Each row gives the distance to the site's neighbours and substitution energy of one of 12 point defects in crystals that contain chromium, as calculated with SevenNet-0 in SevenNet 0.13.0.

```
crystal    crystal structure                             defect  mean distance to neighbours (Å)  substitution energy (eV)
Cr23C6                 Fm-3m         Si-doped, cell of 29 atoms                            2.332                      1.40
CrW2MoN4               P-3m1         Mn-doped, cell of 32 atoms                            2.252                      0.09
Cr4AlCuS8              F-43m         Sb-doped, cell of 28 atoms                            2.651                      2.29
CrAgSe2                  R3m         Cu-doped, cell of 28 atoms                            2.549                      0.11
Hf4CrN5                 I4/m          P-doped, cell of 30 atoms                            2.432                      2.08
NaCrSe2                 R-3m         Ca-doped, cell of 28 atoms                            2.960                     −1.50
TaNbCr4                F-43m         Zr-doped, cell of 24 atoms                            2.956                      0.50
Nb2Cr2CN                P4mm         Ta-doped, cell of 24 atoms                            2.196                     −0.22
CrGeTe3                    –  Sb-doped, sheet, cell of 30 atoms                            2.859                      0.18
Sr3CrN3               P6_3/m         In-doped, cell of 28 atoms                            2.162                      2.67
Cr2AlC              P6_3/mmc         Ga-doped, cell of 32 atoms                            2.754                      0.18
NbCr2            cubic Laves         Mo-doped, cell of 24 atoms                            2.550                      0.06
```

Substitution energy does not follow distance to the site's neighbours in any clear way across these crystals. Averaged over the 4 crystals that contain nitrogen, the distance to the site's neighbours is 2.260 Å. For the remaining crystals it is 2.701 Å. All defects here are neutral. Energies are given for atom exchange with the pure elements.